**Crystals of space group C2/c: longitudinal speed of sound and Young's modulus**

Each of the 18 crystals of space group C2/c in the table was calculated with PBEsol in VASP 6.6.1, and the columns give the longitudinal speed of sound and Young's modulus that came out.

| crystal | longitudinal speed of sound (km/s) | Young's modulus (GPa) |
|---|---|---|
| Sc2AlN3 | 10.1 | 389 |
| NbAlO4 | 8.2 | 259 |
| FeAs4 | 5.7 | 186 |
| CaSi2O5 | 8.5 | 185 |
| YNbO4 | 6.6 | 179 |
| MgZnSi2O6 | 6.9 | 149 |
| LaNbO4 | 5.8 | 144 |
| PtAs2 | 4.2 | 135 |
| NiAs2 | 4.8 | 128 |
| BiO2 | 3.9 | 114 |
| PdAs2 | 4.5 | 112 |
| CaCdSi2O6 | 6.0 | 105 |
| MgSe2O5 | 4.6 | 76 |
| NaLiNb2O6 | 5.4 | 70 |
| NaSbO2 | 3.8 | 59 |
| CsLuC2O6 | 3.8 | 58 |
| AlInSe2 | 2.8 | 33 |
| AlInS2 | 3.3 | 30 |

Most crystals with a higher longitudinal speed of sound also show a higher Young's modulus, but this holds as a tendency rather than a rule. The tendency does not hold for CaCdSi2O6 and PtAs2. The longitudinal speed of sound of CaCdSi2O6 is higher, 6.0 km/s compared with 4.2 km/s, but its Young's modulus, 105 GPa, is lower than that of PtAs2, 135 GPa. NaLiNb2O6 and BiO2 do not follow the tendency either. With 5.4 km/s for NaLiNb2O6 and 3.9 km/s for BiO2, the longitudinal speed of sound is higher for NaLiNb2O6, while the Young's modulus is lower for NaLiNb2O6, at 70 GPa against 114 GPa. The longitudinal speed of sound falls step by step in the series NiAs2 4.8 km/s, PdAs2 4.5 km/s, PtAs2 4.2 km/s, where only one element changes, each time to the one below it in the same group.